Crystals of three elements: density, mean nearest-neighbour distance and density of states near the Fermi level

The table holds calculated density, mean nearest-neighbour distance and density of states near the Fermi level of 11 crystals of three elements. Method: RPBE. Program: GPAW 26.7.0.

| crystal | structure | density (g/cm³) | mean nearest-neighbour distance (Å) | DOS within 0.2 eV of the Fermi level (states/eV per atom) |
|---|---|---|---|---|
| TiTa2C3 | I4/mmm | 11.1 | 2.193 | 0.324 |
| InBAs2 | P3m1 | 5.3 | 2.271 | 0.146 |
| ScIrSi3 | I4mm | 6.4 | 2.472 | 0.310 |
| AlCuIr | half-Heusler | 9.9 | 2.487 | 0.475 |
| Al6CoRh | P-6m2 | 4.4 | 2.494 | 0.213 |
| Si2GeSn | R3m | 4.0 | 2.496 | 0.045 |
| Al6CoAg | P-6m2 | 4.1 | 2.517 | 0.501 |
| LaPd2Si2 | I4/mmm | 7.1 | 2.643 | 0.521 |
| BaCr2As2 | I4/mmm | 5.7 | 2.721 | 0.796 |
| LaNi2Sn2 | I4/mmm | 7.6 | 2.738 | 0.809 |
| BaMo2As2 | I4/mmm | 6.9 | 2.774 | 0.667 |

LaNi2Sn2 has the highest density of states near the Fermi level in the table, 0.809 states/eV per atom. The lowest density of states near the Fermi level belongs to Si2GeSn, with 0.045 states/eV per atom. A higher density of states near the Fermi level mostly goes with a larger mean nearest-neighbour distance. Compare TiTa2C3 and Si2GeSn. For TiTa2C3, the density of states near the Fermi level is 0.324 states/eV per atom, for Si2GeSn it is 0.045 states/eV per atom. So the density of states near the Fermi level of TiTa2C3 is higher. But the mean nearest-neighbour distance of TiTa2C3, 2.193 Å, is smaller than that of Si2GeSn, 2.496 Å.